Here we collect the phonon-limited resistivity at 300 K, maximum zone-centre phonon frequency without LO shift, transverse speed of sound and product of resistivity and mean free path of 7 crystals of four elements. Every value was calculated with PBEsol, using the unnamed code.

| crystal | structure | resistivity from phonons at 300 K (μΩ cm) | max. phonon at Γ, no LO shift (cm⁻¹) | transverse speed of sound (km/s) | resistivity × mean free path (×10⁻¹⁶ Ω m²) |
|---|---|---|---|---|---|
| Zr2HfC2N | P3m1 | 11 | 637.8 | 4.6 | 15.58 |
| Zr2Nb2CN | P4mm | 54 | 562.5 | 3.4 | 11.63 |
| TiNbRuMo | F-43m | 16 | 266.8 | 3.3 | 7.40 |
| HfTaNbC3 | Imm2 | 18 | 648.7 | 4.3 | 9.77 |
| HfMoCO | P3m1 | 61 | 683.0 | 3.4 | 22.80 |
| Al3NiAgIr | P4mm | 10 | 399.0 | 2.8 | 14.68 |
| Ta2MoCN2 | Amm2 | 15 | 765.9 | 3.9 | 21.83 |

If you sort the crystals by maximum zone-centre phonon frequency without LO shift, the product of resistivity and mean free path generally climbs along with it, if not at every single step. HfTaNbC3 goes against this: its maximum zone-centre phonon frequency without LO shift is higher than that of Al3NiAgIr (648.7 cm⁻¹ against 399.0 cm⁻¹), yet its product of resistivity and mean free path is smaller (9.77 ×10⁻¹⁶ Ω m² against 14.68 ×10⁻¹⁶ Ω m²). No crystal here goes above the maximum zone-centre phonon frequency without LO shift of Ta2MoCN2, which is 765.9 cm⁻¹, or below that of TiNbRuMo, which is 266.8 cm⁻¹.